Here we look at 7 crystals that contain carbon. For each one, the table gives the effective hole mass, transverse speed of sound and effective electron mass, calculated with GFN1-xTB using tblite 0.8.0.

| crystal | structure | hole mass (mₑ) | transverse speed of sound (km/s) | electron mass (mₑ) |
|---|---|---|---|---|
| GeC | zinc blende | 0.433 | 4.38 | 0.4 |
| GeSiC2 | P-4m2 | 0.654 | 5.30 | 0.4 |
| Si4SnC5 | I-4m2 | 0.791 | 5.37 | 0.4 |
| Si7PbC8 | F-43m | 0.904 | 5.27 | 0.5 |
| Si5SnC6 | P31m | 1.059 | 5.46 | 0.6 |
| Si5SnC6 | R3 | 1.037 | 5.48 | 0.6 |
| Si2CN4 | P2_1/m | 1.971 | 5.90 | 0.9 |

Among these crystals, the transverse speed of sound is highest for Si2CN4, where it reaches 5.90 km/s. It is lowest for GeC, at 4.38 km/s. There is a tendency in the table: where the transverse speed of sound is higher, the effective hole mass is usually larger as well. It is a tendency, not a strict law, so some crystals may not follow it. We can see an exception when we compare GeSiC2 with Si7PbC8. GeSiC2 has the higher transverse speed of sound (5.30 km/s against 5.27 km/s), and yet its effective hole mass of 0.654 mₑ is smaller than the 0.904 mₑ of Si7PbC8.